# Calculated band gap and volume per atom of crystals that contain aluminium

Given below are band gap and volume per atom of 7 crystals that contain aluminium, as calculated with BLYP+D3(BJ) using SIESTA 5.4.2. No calculation was needed for the mean atomic mass, which follows directly from the formula.

| crystal | structure | band gap (eV) | volume per atom (Å³) | mean atomic mass (u) |
|---|---|---|---|---|
| AlGa3TlSb5 | R3m | 0.000 | 30.933 | 104.9 |
| AlIn3SbP3 | Aem2 | 0.268 | 26.651 | 73.3 |
| AlGa3TlP5 | R3m | 0.398 | 21.926 | 59.5 |
| AlSe | P6_3mc | 1.120 | 24.616 | 53.0 |
| AlGa3TlN5 | R3m | 0.000 | 12.696 | 51.1 |
| AlGa5N6 | Cm | 2.215 | 11.513 | 38.3 |
| Al2O3 | R-3c | 6.189 | 8.675 | 20.4 |

A tendency is seen: as the volume per atom rises, the mean atomic mass mostly rises with it. Compare AlSe (volume per atom 24.616 Å³, mean atomic mass 53.0 u) with AlGa3TlP5 (volume per atom 21.926 Å³, mean atomic mass 59.5 u). AlSe has the larger volume per atom, yet the lower mean atomic mass. These calculations do not establish that every crystal listed can be made. Some of them exist only on paper.